For 10 films with (100) faces I calculated net spin moment per atom, mean nearest-neighbour distance and surface energy with PBE. The runs were done in Quantum ESPRESSO, and the results are in the table.

| crystal | crystal structure | film | net moment per atom (μB) | mean nearest-neighbour distance (Å) | surface energy (J/m²) |
|---|---|---|---|---|---|
| FeCoNi(100) | I4mm | 6.2 Å | 1.774 | 2.405 | 2.34 |
| CaMn2Pb2(100) | I4/mmm | 4.5 Å | 1.587 | 2.919 | 0.61 |
| FeCl2(100) | rutile | 5.9 Å | 1.333 | 2.363 | 0.01 |
| MnCdS2(100) | Pmn2_1 | 8.2 Å | 1.250 | 2.400 | 0.37 |
| MnCoB2(100) | Pmn2_1 | 4.5 Å | 0.581 | 1.946 | 3.00 |
| NiPd(100) | Pmmn | 8.1 Å | 0.562 | 2.484 | 1.77 |
| TaCrO4(100) | Cmmm | 6.5 Å | 0.468 | 1.892 | 1.26 |
| VO2(100) | P4_2/mnm | 11.5 Å | 0.333 | 1.856 | 0.45 |
| TiVO4(100) | I-4m2 | 5.7 Å | 0.136 | 1.847 | 0.49 |
| SrCo2SeC(100) | I4mm | 7.2 Å | 0.000 | 2.137 | 0.74 |

The largest net spin moment per atom in the table belongs to FeCoNi(100) (1.774 μB), the smallest to SrCo2SeC(100) (0.000 μB). Mean nearest-neighbour distance tends to follow net spin moment per atom: the entries with a larger net spin moment per atom mostly show a larger mean nearest-neighbour distance. FeCl2(100) and NiPd(100) do not fit the tendency. The net spin moment per atom of FeCl2(100) is larger (1.333 μB against 0.562 μB), while its mean nearest-neighbour distance is smaller (2.363 Å against 2.484 Å). A further exception is TaCrO4(100) against SrCo2SeC(100). TaCrO4(100) has 0.468 μB for net spin moment per atom and SrCo2SeC(100) has 0.000 μB, so TaCrO4(100) has the larger net spin moment per atom, while the mean nearest-neighbour distance of TaCrO4(100) (1.892 Å) is smaller than that of SrCo2SeC(100) (2.137 Å). Mean net spin moment per atom: 0.312 μB for the 3 crystals that contain oxygen, 1.012 μB for the remaining ones.